# Table of volume per atom and density for crystals of the Cu3Au type

We now look at 12 crystals of the Cu3Au type. Their volume per atom and density, as given below, come from PBE calculations carried out in the unnamed code. The mean atomic mass follows from the formula and does not depend on the calculations.

```
crystal  mean atomic mass (u)  volume per atom (Å³)  density (g/cm³)
Ti3Se                   55.64                 15.93              5.8
Mg3Hf                   62.85                 21.81              4.8
SrMn3                   63.11                 19.57              5.4
Rb3H                    64.35                 60.29              1.8
Sr3Mo                   89.70                 35.14              4.2
Sr3Ru                   90.98                 32.63              4.6
Sr3Te                   97.62                 41.37              3.9
Mo3Te                  103.86                 17.04             10.1
BiSb3                  143.56                 28.63              8.3
Hf3Ti                  145.83                 21.28             11.4
W3I                    169.60                 17.89             15.7
ReBi3                  203.29                 25.81             13.1
```

There is a general tendency for the density to be lower in crystals whose volume per atom is larger. Compare ReBi3 with Ti3Se. Although the volume per atom of ReBi3 (25.81 Å³) is larger than that of Ti3Se (15.93 Å³), the density of ReBi3 (13.1 g/cm³) is higher than that of Ti3Se (5.8 g/cm³). Comparing ReBi3 with Ti3Se, we find the larger volume per atom in ReBi3, but also the heavier atoms: 203.29 u on average, compared with 55.64 u. The heavier atoms more than compensate, and that alone makes ReBi3 the denser of the two. We see the same kind of departure when comparing BiSb3 with Mg3Hf. Here BiSb3 has the larger volume per atom, 28.63 Å³ as opposed to 21.81 Å³, and yet its density (8.3 g/cm³) is higher than that of Mg3Hf (4.8 g/cm³). Why is BiSb3 denser than Mg3Hf when its volume per atom is larger? Density is the mean atomic mass over the volume per atom, and the mean atomic mass of BiSb3 is 143.56 u, against 62.85 u for Mg3Hf. The heavier atoms fully account for the higher density. The density ranges from 1.8 g/cm³ for Rb3H up to 15.7 g/cm³ for W3I.